The net spin moment per atom and formation energy of 8 crystals that contain lithium are given below. These values come from calculations with LDA in VASP 6.6.1. Note on the mass column: it comes from the formula alone, not from the calculations.

\begin{tabular}{lrrr}
\hline
crystal & net moment per atom (μB) & formation energy (eV/atom) & mean atomic mass (u) \\
\hline
LiNbCrO4 (Imma) & 0.34 & -2.545 & 30.8 \\
LiNbMnO4 (Imma) & 0.51 & -2.406 & 31.3 \\
LiNbFeO4 (Imma) & 0.57 & -2.325 & 31.4 \\
Li2InFeO4 (I-4m2) & 0.33 & -1.881 & 31.1 \\
Li6NiCl8 (Fm-3m) & 0.13 & -1.766 & 25.6 \\
Li3Ni2SbO6 (C2/m) & 0.33 & -1.747 & 29.7 \\
Li2FeNi3O8 (R-3m) & 0.01 & -1.567 & 26.7 \\
LiFe3 (Cu3Au type) & 1.30 & 0.234 & 43.6 \\
\hline
\end{tabular}

Look at the column for the net spin moment per atom. Its largest entry, 1.30 μB, is that of LiFe3. Its smallest entry, 0.01 μB, is that of Li2FeNi3O8. The mean atomic mass and the net spin moment per atom go roughly hand in hand here. A higher mean atomic mass generally comes with a larger net spin moment per atom. Li2InFeO4 and LiNbCrO4 run against this tendency. Although Li2InFeO4 has the higher mean atomic mass (31.1 u, compared with 30.8 u for LiNbCrO4), its net spin moment per atom of 0.33 μB is smaller than the 0.34 μB of LiNbCrO4. Some crystals here contain nickel, namely 3 of them. Their net spin moment per atom averages 0.16 μB. The rest average 0.61 μB.